**Computed mean nearest-neighbour distance and work function for films that contain indium**

The mean nearest-neighbour distance and work function of 15 films that contain indium are listed in the table below. All values were calculated at the WC level with SIESTA 5.4.2.

| crystal | crystal structure | film | mean nearest-neighbour distance (Å) | work function (eV) |
|---|---|---|---|---|
| In2CdSn3(010) | – | 10 Å, Cd at the surface | 3.0952 | 3.896 |
| In2Pd(010) | – | 7 Å, In at the surface | 2.8300 | 4.242 |
| AlIn2Sn3(010) | – | 10 Å, Al at the surface | 2.9722 | 3.910 |
| In2TlSn3(010) | – | 10 Å, Tl at the surface | 3.2131 | 3.634 |
| ScInN2(110) | P4/mmm | 6.8 Å | 2.2346 | 3.862 |
| InPdSn(010) | – | 7 Å, Sn at the surface | 2.8333 | 4.140 |
| InSn(010) | – | 10 Å, In at the surface | 3.2047 | 3.867 |
| GaInBi2(11-20) | R-3m | 8.5 Å | 2.9879 | 4.157 |
| MgInPb2(100) | – | 11 Å, In at the surface | 3.1771 | 3.739 |
| InCu2Au3Sn6(110) | – | 7 Å, Cu at the surface | 2.8193 | 4.304 |
| In5Bi3As2(100) | – | 12 Å, As at the surface | 2.8997 | 4.145 |
| InAuPd(010) | – | 7 Å, Au at the surface | 2.7517 | 4.671 |
| In5Bi3Sb2(100) | – | 12 Å, Sb at the surface | 3.0792 | 4.056 |
| GaInPd(010) | – | 7 Å, Ga at the surface | 2.6977 | 4.376 |
| InAu3Pd2Sn6(110) | – | 7 Å, Pd at the surface | 2.8487 | 4.287 |

In most cases, the work function is smaller where the mean nearest-neighbour distance is larger. An exception is found for GaInBi2(11-20) and ScInN2(110). The mean nearest-neighbour distance of GaInBi2(11-20) is larger (2.9879 Å against 2.2346 Å), yet its work function is larger (4.157 eV against 3.862 eV). The work function ranges from 3.634 eV for In2TlSn3(010) to 4.671 eV for InAuPd(010).